Below you will find 9 crystals of three elements, each with its volume per atom and maximum zone-centre phonon frequency without LO shift. These numbers were calculated, not measured: the method is SevenNet-l3i5, and the program is SevenNet.

```
crystal   structure  volume per atom (Å³)  max. phonon at Γ, no LO shift (cm⁻¹)
NbAlO4       I4_1/a                10.021                                765.77
HfV2C3         C2/m                10.146                                726.07
CaMg2N2       P-3m1                13.421                                489.59
Ti2Pb3O7     I4/mmm                13.698                                602.07
CoPd3Si4       P4mm                13.773                                402.86
Mn2FeSn        Ama2                13.984                                260.90
TaNbP2         Pmmn                16.215                                385.40
LiPtGe2        Pnnm                16.281                                483.51
Al4CuPt      P4/mmm                17.369                                342.81
```

The largest volume per atom belongs to Al4CuPt (17.369 Å³), and the smallest to NbAlO4 (10.021 Å³). As a general tendency, the maximum zone-centre phonon frequency without LO shift is lower where the volume per atom is larger. The trend is not followed by LiPtGe2 and Mn2FeSn. The volume per atom of LiPtGe2 is larger (16.281 Å³, against 13.984 Å³ for Mn2FeSn), while the maximum zone-centre phonon frequency without LO shift of LiPtGe2, at 483.51 cm⁻¹, is higher than the 260.90 cm⁻¹ of Mn2FeSn.